## Calculated formation energy, longitudinal speed of sound and elastic constant C12 for crystals that contain antimony

Each row gives formation energy, longitudinal speed of sound and elastic constant C12 for one of 10 crystals that contain antimony. The numbers were calculated with PBEsol, using SIESTA 5.4.2.

```json
[
  {"crystal": "AlIn2Sb3 (P-3m1)", "formation energy (eV/atom)": 0.00, "longitudinal speed of sound (km/s)": 3.479, "C12 (GPa)": 44.0},
  {"crystal": "AlInSbN (P3m1)", "formation energy (eV/atom)": -0.07, "longitudinal speed of sound (km/s)": 4.322, "C12 (GPa)": 56.3},
  {"crystal": "InAlSb2 (R3m)", "formation energy (eV/atom)": -0.09, "longitudinal speed of sound (km/s)": 4.053, "C12 (GPa)": 32.2},
  {"crystal": "Ga2SbP (P3m1)", "formation energy (eV/atom)": -0.17, "longitudinal speed of sound (km/s)": 4.715, "C12 (GPa)": 41.1},
  {"crystal": "Al2SbP (P3m1)", "formation energy (eV/atom)": -0.26, "longitudinal speed of sound (km/s)": 5.656, "C12 (GPa)": 43.8},
  {"crystal": "AlGa2SbP2 (P3m1)", "formation energy (eV/atom)": -0.28, "longitudinal speed of sound (km/s)": 5.391, "C12 (GPa)": 46.7},
  {"crystal": "Al3SbAs2 (P3m1)", "formation energy (eV/atom)": -0.32, "longitudinal speed of sound (km/s)": 5.359, "C12 (GPa)": 39.4},
  {"crystal": "KSnSb (P6_3mc)", "formation energy (eV/atom)": -0.37, "longitudinal speed of sound (km/s)": 3.177, "C12 (GPa)": 16.3},
  {"crystal": "CaMg2Sb2 (P-3m1)", "formation energy (eV/atom)": -0.74, "longitudinal speed of sound (km/s)": 4.526, "C12 (GPa)": 29.4},
  {"crystal": "Na3SbSe4 (I-43m)", "formation energy (eV/atom)": -0.76, "longitudinal speed of sound (km/s)": 2.873, "C12 (GPa)": 15.7}
]
```

Of all entries, AlInSbN has the highest elastic constant C12, 56.3 GPa. Na3SbSe4 has the lowest one, 15.7 GPa. The formation energy tends to follow the elastic constant C12. Higher values of one mostly come with higher values of the other. Compare AlGa2SbP2 (elastic constant C12 46.7 GPa, formation energy -0.28 eV/atom) with InAlSb2 (elastic constant C12 32.2 GPa, formation energy -0.09 eV/atom). Here the crystal with the higher elastic constant C12 has the lower formation energy.